For 6 crystals of space group Im-3m that contain germanium, the formation energy and lattice parameter a were calculated with PBEsol using GPAW, and the results are collected below. The column for the mean atomic mass is taken from the formula rather than from the calculations.

```
crystal    formation energy (eV/atom)  mean atomic mass (u)   a (Å)
Hf4Ni7Ge6                      -0.648                    92  7.8203
Zr4Co7Ge6                      -0.697                    71  7.7885
Hf4Co7Ge6                      -0.665                    92  7.7594
Nb4Co7Ge6                      -0.404                    72  7.6503
Ta4Co7Ge6                      -0.358                    92  7.6489
Ti4Co7Ge6                      -0.591                    61  7.5702
```

The formation energy mostly falls as the lattice parameter a rises. It does not hold for Hf4Ni7Ge6 and Zr4Co7Ge6. Here the crystal with the larger lattice parameter a, Hf4Ni7Ge6 (7.8203 Å against 7.7885 Å), is also the one whose formation energy is higher (-0.648 eV/atom against -0.697 eV/atom). The series Ti4Co7Ge6 -0.591 eV/atom, Zr4Co7Ge6 -0.697 eV/atom, Hf4Co7Ge6 -0.665 eV/atom shows no steady trend in the formation energy down the group. Of all the crystals listed, Ta4Co7Ge6 comes out with the highest formation energy (-0.358 eV/atom), while Zr4Co7Ge6 has the lowest (-0.697 eV/atom).